### Results for point defects in crystals that contain oxygen: maximum gap near the Fermi level and maximum atomic spin moment

The table lists the maximum gap near the Fermi level and maximum atomic spin moment of 11 point defects in crystals that contain oxygen, calculated with r2SCAN-L in VASP. Before these calculations, all structures had been relaxed with r2SCAN.

\begin{tabular}{lrrrr}
\hline
crystal & crystal structure & defect & max. gap near the Fermi level (eV) & max. spin moment of an atom (μB) \\
\hline
MoO2 & fluorite & F-doped, cell of 48 atoms & 0.91 & 1.76 \\
YVO4 & I4\_1/amd & Ru-doped, cell of 36 atoms & 1.29 & 0.65 \\
In2O3 & R-3c & Pd-doped, cell of 30 atoms & 1.22 & 0.59 \\
SiO2 & rutile & Au-doped, cell of 48 atoms & 3.39 & 0.46 \\
TiO2 & Pnma & As-doped, cell of 24 atoms & 0.53 & 0.34 \\
La2MgGeO6 & R-3 & Sb-doped, cell of 70 atoms & 3.49 & 0.32 \\
Sc2Si2O7 & C2/m & 16.7\% Pb & 3.13 & 0.27 \\
Ge2N2O & Cmc2\_1 & In-doped, cell of 40 atoms & 2.58 & 0.22 \\
CaGe2O5 & Pbam & In-doped, cell of 32 atoms & 2.83 & 0.19 \\
Sr2Ti3O8 & C2/m & Sc-doped, cell of 26 atoms & 2.88 & 0.17 \\
Ta2O5 & Pmmn & 5\% C & 0.56 & 0.03 \\
\hline
\end{tabular}

No clear link between the maximum atomic spin moment and the maximum gap near the Fermi level appears in these data. Averaged over the 3 crystals that contain germanium, the maximum gap near the Fermi level is 2.97 eV, against 1.74 eV for the rest.